We calculated the density of states near the Fermi level and formation energy of 8 crystals that contain zirconium with PBE, using VASP, and collect the results here. Unlike the other columns, the mean atomic mass is taken from the formula rather than calculated.

```
crystal      structure  DOS within 0.2 eV of the Fermi level (states/eV per atom)  mean atomic mass (u)  formation energy (eV/atom)
ZrWN            P4/nmm                                                        0.9                    96                      −0.167
Zr2Hf3N5          C2/m                                                        0.3                    79                      −1.761
Zr2Si3Sn2C3        R3m                                                        0.5                    54                       0.485
SrZrGa2Ag2        Imm2                                                        0.7                    89                      −0.267
Zr3BiN            Cmcm                                                        0.6                    99                      −0.914
ZrNb              R-3m                                                        1.5                    92                       0.239
Zr6Ga2Ag         P-62m                                                        1.1                    88                      −0.265
ZrBrCl          P4/nmm                                                        1.6                    69                      −0.852
```

Across the table, the formation energy does not follow the density of states near the Fermi level in any obvious way. In this table, ZrBrCl has the highest density of states near the Fermi level, at 1.6 states/eV per atom, and Zr2Hf3N5 the lowest, at 0.3 states/eV per atom. The 3 crystals that contain nitrogen have a mean density of states near the Fermi level of 0.6 states/eV per atom, and the others one of 1.1 states/eV per atom.